Computed values of minimum optical phonon frequency, maximum zone-centre phonon frequency without LO shift and Poisson's ratio for crystals that contain tin

Listed below are the minimum optical phonon frequency, maximum zone-centre phonon frequency without LO shift and Poisson's ratio of 9 crystals that contain tin. None of the values is taken from experiment: each was calculated with rigid-ion Morse, with LAMMPS 22 Jul 2025 used for the runs.

| crystal | min. optical phonon at Γ (cm⁻¹) | max. phonon at Γ, no LO shift (cm⁻¹) | Poisson's ratio |
|---|---|---|---|
| TiSiSn2O8 (P-1) | 154 | 907 | 0.276 |
| SiGe2SnO8 (C2/m) | 144 | 961 | 0.277 |
| GeSn3O8 (R-3) | 121 | 815 | 0.277 |
| Ba2ZrSnO6 (Fm-3m) | 112 | 875 | 0.256 |
| GeSnO4 (F-43m) | 87 | 1013 | 0.398 |
| Ba3SrSn2O8 (Amm2) | 81 | 818 | 0.289 |
| Ba7CaSn8O24 (Pm-3m) | 36 | 835 | 0.254 |
| Sr2TiSnO6 (Fm-3m) | 26 | 873 | 0.259 |
| SiGeSn2O8 (C2/m) | 12 | 929 | 0.282 |

Of the crystals listed, TiSiSn2O8 has the highest minimum optical phonon frequency (154 cm⁻¹), while SiGeSn2O8 has the lowest minimum optical phonon frequency (12 cm⁻¹). No clear relation between the maximum zone-centre phonon frequency without LO shift and the minimum optical phonon frequency can be seen in this table. A similar maximum zone-centre phonon frequency without LO shift does not guarantee a similar minimum optical phonon frequency. For Ba2ZrSnO6 and Sr2TiSnO6, the maximum zone-centre phonon frequency without LO shift is 875 cm⁻¹ and 873 cm⁻¹, but the minimum optical phonon frequency is 112 cm⁻¹ and 26 cm⁻¹.